This table gives defect formation energy, outward shift of the neighbours, density of states near the Fermi level and maximum shift of a host atom for 14 titanium vacancies. The values are not measured. They were calculated with PBEsol, using VASP.

```
crystal     crystal structure                                              defect  defect formation energy (eV)  mean outward shift of neighbours (Å)  DOS within 0.4 eV of the Fermi level (states/eV per atom)  max. shift of a host atom (Å)
TiIrO4                   Cmmm                        Ti vacancy, cell of 23 atoms                         9.614                                  0.15                                                        0.6                           0.20
TiTaC2                   R-3m                        Ti vacancy, cell of 27 atoms                         6.767                                  0.06                                                        0.2                           0.08
Ti2CN                   P-3m1  Ti vacancy (next to 3 C and 3 N), cell of 47 atoms                         6.571                                  0.06                                                        0.3                           0.10
Hf2TiCN2                 P3m1                        Ti vacancy, cell of 23 atoms                         5.178                                  0.09                                                        0.2                           0.11
Ti3NbC2                  Imm2          Ti vacancy (site 1 of 3), cell of 23 atoms                         4.502                                  0.02                                                        0.6                           0.09
TiFe                CsCl type                        Ti vacancy, cell of 31 atoms                         4.105                                  0.04                                                        0.5                           0.10
ZrHfTi2Si8                 Pm          Ti vacancy (site 2 of 2), cell of 23 atoms                         3.225                                 -0.08                                                        0.3                           0.16
Ti4MoN5                  C2/m          Ti vacancy (site 2 of 2), cell of 29 atoms                         3.074                                  0.04                                                        0.4                           0.10
TiAl6W                   Cmmm                        Ti vacancy, cell of 31 atoms                         2.279                                 -0.02                                                        0.3                           0.13
TiAl2                I4_1/amd                        Ti vacancy, cell of 23 atoms                         2.171                                 -0.02                                                        0.5                           0.06
TiTaSi4                  Amm2                        Ti vacancy, cell of 29 atoms                         2.003                                 -0.11                                                        0.3                           0.18
Ti2Ag2SiGe             Pmn2_1          Ti vacancy (7-fold site), cell of 23 atoms                         1.924                                 -0.04                                                        0.7                           0.14
TiTaAl4                  Imma                        Ti vacancy, cell of 23 atoms                         1.840                                 -0.02                                                        0.4                           0.06
ZrTi2                  P6/mmm                        Ti vacancy, cell of 35 atoms                         1.755                                 -0.04                                                        1.2                           0.08
```

Knowing the defect formation energy of a crystal in this table does not tell us much about its maximum shift of a host atom. Split the table in two groups. The 3 crystals that contain silicon have a mean maximum shift of a host atom of 0.16 Å, and all others have a mean of 0.10 Å.

Each defect is neutral, and its energy is counted relative to the pure elements, which supply or take up the exchanged atoms.